Tabulated volume per atom and band gap of crystals of space group Pc

The table below lists the volume per atom and band gap of 17 crystals of space group Pc, calculated with PBE in VASP.

<table>
<tr><th>crystal</th><th>volume per atom (Å³)</th><th>band gap (eV)</th></tr>
<tr><td>ZrTiO4</td><td>11.2</td><td>2.9</td></tr>
<tr><td>HfWS4</td><td>19.2</td><td>0.0</td></tr>
<tr><td>Ta2Nb4C3N3</td><td>11.2</td><td>0.0</td></tr>
<tr><td>WMoO4</td><td>10.3</td><td>0.0</td></tr>
<tr><td>ZrWO4</td><td>11.3</td><td>0.0</td></tr>
<tr><td>VWO4</td><td>10.2</td><td>0.0</td></tr>
<tr><td>Al3Ga3Sb2As4</td><td>25.8</td><td>0.0</td></tr>
<tr><td>HfCd2SiN4</td><td>14.0</td><td>1.4</td></tr>
<tr><td>YGa3N4</td><td>13.2</td><td>1.7</td></tr>
<tr><td>ZrWS4</td><td>19.4</td><td>0.0</td></tr>
<tr><td>LuTaO4</td><td>12.3</td><td>3.6</td></tr>
<tr><td>ZrWSe4</td><td>22.7</td><td>0.0</td></tr>
<tr><td>ZrWTe4</td><td>28.3</td><td>0.0</td></tr>
<tr><td>WPbO5</td><td>14.5</td><td>0.3</td></tr>
<tr><td>HfWSe4</td><td>22.5</td><td>0.0</td></tr>
<tr><td>ZrHfSe4</td><td>23.3</td><td>0.7</td></tr>
<tr><td>Ta2AsP</td><td>16.8</td><td>0.0</td></tr>
</table>

The values in the table reveal no clear connection between band gap and volume per atom. Of all entries, ZrWTe4 shows the largest volume per atom and VWO4 the smallest, with values of 28.3 Å³ and 10.2 Å³. Densities calculated with PBE usually come out slightly low, because the volumes are slightly larger than measured.